Crystals that contain zinc and their calculated density of states near the Fermi level and Debye temperature

I ran PBEsol calculations in Quantum ESPRESSO 7.5 for 14 crystals that contain zinc, and the table gives the resulting density of states near the Fermi level and Debye temperature.

```
crystal     structure  DOS within 0.2 eV of the Fermi level (states/eV per atom)  elastic Debye temperature (K)
ZnPt           P4/mmm                                                        0.2                          306.0
Zn3Au      Cu3Au type                                                        0.2                          213.0
LiZn2          P6/mmm                                                        0.3                          340.3
LiZn            Fd-3m                                                        0.3                          367.0
ZnAlAu   half-Heusler                                                        0.3                          175.6
ZnAlPd   half-Heusler                                                        0.4                          184.5
VZn3       Cu3Au type                                                        0.5                          439.7
NbZn           P4/mmm                                                        0.5                          385.1
ZnTe        rock salt                                                        0.5                          219.6
ZnAlCo   half-Heusler                                                        0.5                          339.2
HfZn3      Cu3Au type                                                        0.6                          299.5
YZnPb    half-Heusler                                                        0.6                          163.7
ZrZn3      Cu3Au type                                                        0.6                          350.3
TiZn3      Cu3Au type                                                        0.8                          368.7
```

Comparing the Debye temperature with the density of states near the Fermi level across the table, no consistent relation emerges. The Debye temperature falls at every step of the series TiZn3 368.7 K, ZrZn3 350.3 K, HfZn3 299.5 K, in which one element descends its group. With Debye temperatures of 367.0 K and 368.7 K, LiZn and TiZn3 hardly differ in this respect, whereas their densities of states near the Fermi level of 0.3 states/eV per atom and 0.8 states/eV per atom do.